**Density and lattice parameter a of crystals with the rock-salt structure**

With PET-MAD-S 1.6+D3(BJ) in UPET, the density and lattice parameter a were calculated for 15 crystals with the rock-salt structure. The results are listed in the table. Unlike the other columns, the mean atomic mass is taken from the formula. No calculation is needed for it.

```
crystal  mean atomic mass (u)  density (g/cm³)  a (Å)
SrSe                     83.3            4.570  6.233
CsI                     129.9            3.801  7.686
NaF                      21.0            2.932  4.565
ScN                      29.5            4.416  4.459
NaH                      12.0            1.520  4.716
ZnS                      48.7            5.085  5.030
CaO                      28.0            3.419  4.776
LiI                      66.9            4.292  5.917
LiH                       4.0            0.863  3.940
BaO                      76.7            6.055  5.520
ZnO                      40.7            7.062  4.246
MgO                      20.2            3.661  4.182
SrO                      51.8            5.057  5.144
AgI                     117.4            6.870  6.100
KF                       29.0            2.610  5.288
```

On the whole, the density is higher in crystals whose mean atomic mass is higher. The trend is not without exceptions. Against this tendency, the density of CsI (3.801 g/cm³) is lower than that of ZnO (7.062 g/cm³), although CsI has a higher mean atomic mass (129.9 u against 40.7 u).

The lower density of CsI is explained by volume per atom alone. Each atom of CsI takes up 56.7 Å³, while each atom of ZnO takes up 9.6 Å³. This outweighs the higher atomic mass of CsI, since density is mean atomic mass over volume per atom. For MgO 3.661 g/cm³, CaO 3.419 g/cm³, SrO 5.057 g/cm³, BaO 6.055 g/cm³, a single element moves down its group. The density does not follow a single direction. The density ranges from 0.863 g/cm³ for LiH to 7.062 g/cm³ for ZnO.